## Calculated energy above the bulk, band gap and layer spacing of sheets that contain selenium

Calculations with PBE+D3 in GPAW 26.7.0 have now been completed for 7 sheets that contain selenium, and the table presents the resulting energy above the bulk, band gap and layer spacing.

| crystal | form | energy above the bulk (J/m²) | band gap (eV) | layer spacing (Å) |
|---|---|---|---|---|
| Sb2TeSe2 | 2 layers | 0.350 | 0.44 | 9.6745 |
| InSe | 3 layers | 0.287 | 0.75 | 8.3876 |
| GaInSeS | 4 layers | 0.295 | 0.59 | 8.0703 |
| Ga2SeS | 3 layers | 0.274 | 1.46 | 7.9245 |
| SnSe2 | 4 layers | 0.321 | 0.67 | 6.2239 |
| SnSeS | 4 layers | 0.316 | 0.36 | 6.1041 |
| GeSeS | 3 layers | 0.330 | 0.00 | 6.0448 |

In general, the larger the band gap, the lower the energy above the bulk, with some exceptions. The comparison of Sb2TeSe2 with SnSeS runs against this tendency. Although the band gap of Sb2TeSe2 is larger, at 0.44 eV compared with 0.36 eV, its energy above the bulk of 0.350 J/m² is higher than the 0.316 J/m² of SnSeS. The values of energy above the bulk are bounded by those of Sb2TeSe2 and Ga2SeS, at 0.350 J/m² and 0.274 J/m² respectively.